**Crystals that contain silicon: shear modulus and density**

Using r2SCAN as implemented in the unnamed code, the shear modulus and density were computed for 10 crystals that contain silicon. The table summarizes these values.

\begin{tabular}{lrr}
\hline
crystal & shear modulus (GPa) & density (g/cm³) \\
\hline
TiVSi4 (F222) & 135.7 & 4.428 \\
Si3Sn5 (P-43m) & 36.2 & 4.832 \\
AgSi2P3 (Cm) & 45.6 & 3.669 \\
TaWSi4 (C2/m) & 179.8 & 9.474 \\
CaCoNiSi2 (I-4m2) & 68.7 & 4.769 \\
CdCu2SiTe4 (Aem2) & 18.9 & 5.703 \\
Zr3HfSi8 (Cm) & 99.3 & 5.639 \\
ZrSiC2 (P3m1) & 36.4 & 4.459 \\
Si7Ge5 (P3m1) & 63.8 & 3.661 \\
LiCoIrSi (F-43m) & 125.2 & 10.752 \\
\hline
\end{tabular}

The highest density in the table belongs to LiCoIrSi (10.752 g/cm³), while Si7Ge5 has the lowest (3.661 g/cm³). Knowing the density of a crystal in this table does not allow a reliable guess at its shear modulus. The crystals TiVSi4 and ZrSiC2 have nearly the same density (4.428 g/cm³ and 4.459 g/cm³), but clearly different values of shear modulus (135.7 GPa and 36.4 GPa).